I ran PBE+D4 calculations in the unnamed plane-wave code for 9 crystals of two elements, and the table gives their density and volume per atom. Mean atomic masses are taken from the formulas and are not calculated results.

```
crystal               density (g/cm³)  mean atomic mass (u)  volume per atom (Å³)
SiO2 (P3_221)                    2.64                    20                 12.60
LaB6 (Pm-3m)                     4.83                    29                 10.00
Li2Se (antifluorite)             2.95                    31                 17.43
MoS2 (P6_3/mmc)                  5.08                    53                 17.46
PbF2 (fluorite)                  7.57                    82                 17.93
CdSe (zinc blende)               5.56                    96                 28.58
CdTe (zinc blende)               5.76                   120                 34.58
FePt (P4/mmm)                   15.26                   125                 13.65
HgTe (zinc blende)               7.78                   164                 35.02
```

The volume per atom and the mean atomic mass tend to move together in this set: crystals with a larger volume per atom usually have a higher mean atomic mass. An exception to this is PbF2. Its volume per atom (17.93 Å³) is larger than that of FePt (13.65 Å³), yet its mean atomic mass (82 u) is lower than the 125 u of FePt.